Calculated band gaps of crystals that contain sulfur

Using MGGAC in VASP 6.6.1, the band gaps were calculated for 10 crystals that contain sulfur, and these values make up the table below. For the structures, I used geometries that had been relaxed earlier with r2SCAN+D3(BJ). While the other values come from the calculations, the mean atomic mass is fixed by the formula of each crystal.

```
crystal    structure  band gap (eV)  mean atomic mass (u)
SO2             Aea2            3.1                    21
BPS4            I222            2.8                    28
SiS2       CdI2 type            2.3                    31
ZrS2       CdI2 type            1.4                    52
SiSeS           P2/m            1.4                    46
PS2             C2/m            1.4                    32
ZrSeS         P6_3mc            1.3                    67
ZrSeS           P2/m            1.0                    67
ZrTiSe2S2         Cm            0.5                    60
TaMoS4         P-6m2            0.0                    68
```

The band gap and the mean atomic mass appear to be inversely linked, since a larger band gap generally comes with a lower mean atomic mass in this set. When ZrSeS (P6_3mc) and ZrTiSe2S2 are compared, the tendency is reversed: ZrSeS (P6_3mc) has the larger band gap, 1.3 eV against 0.5 eV, yet its mean atomic mass is higher, 67 u against 60 u. The two ends of the range of band gap are SO2, with the largest band gap of 3.1 eV, and TaMoS4, with the smallest band gap of 0.0 eV.